### Calculated volume per atom, density and formation energy of crystals of space group P4/mmm that contain nitrogen

Here the calculated volume per atom, density and formation energy are shown for 11 crystals of space group P4/mmm that contain nitrogen. The values come from PBEsol calculations carried out in VASP.

```
crystal	volume per atom (Å³)	density (g/cm³)	formation energy (eV/atom)
Hf5WN6	11.1	14.47	-1.65
NbPbNO2	13.2	8.71	-1.53
YScAl2N4	11.0	4.61	-1.34
LaAl7N8	9.9	4.59	-1.04
Sc2AlBN4	9.6	3.99	-0.82
NbMoN2	10.2	8.83	-0.74
VMoN2	9.2	7.85	-0.70
TaMoN2	10.2	12.39	-0.70
Ca6TeCN2	20.4	3.32	-0.64
PbSbNO2	13.3	9.34	-0.62
Ag4BN2Cl	15.5	6.78	0.22
```

The values in the table do not show any clear tendency linking the density with the formation energy. A steady rise in the density is seen in the series VMoN2 7.85 g/cm³, NbMoN2 8.83 g/cm³, TaMoN2 12.39 g/cm³, where one element is replaced by the next one down its group.